Listed here are the volume per atom, density, formation energy and effective hole mass of 10 crystals of space group Imm2 that contain phosphorus, as obtained from PBE calculations run in VASP 6.6.1.

```json
[
  {"crystal": "Ga4InP5", "volume per atom (Å³)": 21.88, "density (g/cm³)": 4.163, "formation energy (eV/atom)": -0.3718, "hole mass (mₑ)": 0.19},
  {"crystal": "Ga3In2P5", "volume per atom (Å³)": 22.96, "density (g/cm³)": 4.293, "formation energy (eV/atom)": -0.3270, "hole mass (mₑ)": 0.18},
  {"crystal": "Al2Ga2InP5", "volume per atom (Å³)": 21.87, "density (g/cm³)": 3.516, "formation energy (eV/atom)": -0.4541, "hole mass (mₑ)": 0.41},
  {"crystal": "Al2GaP2N", "volume per atom (Å³)": 17.15, "density (g/cm³)": 3.221, "formation energy (eV/atom)": -0.5713, "hole mass (mₑ)": 0.54},
  {"crystal": "Al5As2P3", "volume per atom (Å³)": 21.88, "density (g/cm³)": 2.866, "formation energy (eV/atom)": -0.5680, "hole mass (mₑ)": 0.30},
  {"crystal": "Al3Ga2As3P2", "volume per atom (Å³)": 22.47, "density (g/cm³)": 3.748, "formation energy (eV/atom)": -0.4747, "hole mass (mₑ)": 0.33},
  {"crystal": "Ga5AsP4", "volume per atom (Å³)": 21.38, "density (g/cm³)": 4.251, "formation energy (eV/atom)": -0.4029, "hole mass (mₑ)": 0.19},
  {"crystal": "Al5SbP4", "volume per atom (Å³)": 22.45, "density (g/cm³)": 2.815, "formation energy (eV/atom)": -0.5003, "hole mass (mₑ)": 0.35},
  {"crystal": "Al3Ga2As2P3", "volume per atom (Å³)": 21.91, "density (g/cm³)": 3.511, "formation energy (eV/atom)": -0.4893, "hole mass (mₑ)": 0.24},
  {"crystal": "AlIn4P5", "volume per atom (Å³)": 25.18, "density (g/cm³)": 4.227, "formation energy (eV/atom)": -0.3050, "hole mass (mₑ)": 0.17}
]
```

Crystals with a larger effective hole mass mostly have a lower formation energy. The tendency does not hold for Al2Ga2InP5 and Al5As2P3. With 0.41 mₑ against 0.30 mₑ, Al2Ga2InP5 has the larger effective hole mass, but with −0.4541 eV/atom against −0.5680 eV/atom, its formation energy is higher. Averaged over the 7 crystals that contain aluminium, the effective hole mass is 0.33 mₑ. The remaining crystals give a mean of 0.19 mₑ. No crystal in the table exceeds the effective hole mass of Al2GaP2N, which is 0.54 mₑ, and none falls below that of AlIn4P5, which is 0.17 mₑ.